**Table of Young's modulus, minimum optical phonon frequency and volume per atom for crystals of space group C2/m**

Below are the calculated Young's modulus, minimum optical phonon frequency and volume per atom of 17 crystals of space group C2/m. All values come from PET-OMAD-S calculations in UPET.

| crystal | Young's modulus (GPa) | min. optical phonon at Γ (cm⁻¹) | volume per atom (Å³) |
|---|---|---|---|
| Y2Sc3N5 | 327.69 | 156 | 12.436 |
| Pb6Te3Se2S | 56.01 | 33 | 30.373 |
| Hf3Ti2MoN6 | 365.96 | -119 | 10.504 |
| NbW2Si4Ge2 | 337.31 | 148 | 14.208 |
| HfMoN2 | 412.39 | 94 | 10.790 |
| Zr2Hf3N5 | 367.32 | 104 | 11.535 |
| Ti5NbN6 | 387.90 | 102 | 9.490 |
| Y2Si2O7 | 155.97 | 111 | 12.955 |
| MoP2 | 264.51 | 178 | 14.320 |
| Hf8C3N3 | 304.22 | 86 | 13.463 |
| Ge3SnSe4 | 73.18 | -66 | 22.633 |
| CdCuS2 | 47.08 | 71 | 18.590 |
| Y2Sc2InN5 | 275.65 | 99 | 12.703 |
| GeSn4PbSe6 | 66.62 | -42 | 25.854 |
| AgAuPd6Sn4 | 74.84 | 29 | 16.864 |
| NbMo3N4 | 509.28 | 123 | 10.013 |
| Ti6C5N | 402.02 | 239 | 9.777 |

The volume per atom and the Young's modulus tend to run in opposite directions: a larger volume per atom usually comes with a lower Young's modulus. NbW2Si4Ge2 does not follow this tendency: its volume per atom is larger than that of Y2Sc2InN5 (14.208 Å³ compared with 12.703 Å³), yet its Young's modulus is higher (337.31 GPa compared with 275.65 GPa). Pb6Te3Se2S shows the largest volume per atom in the table, 30.373 Å³, while Ti5NbN6 shows the smallest, 9.490 Å³.

A negative frequency in this table stands for an imaginary phonon mode, which shows that the structure as listed is not stable.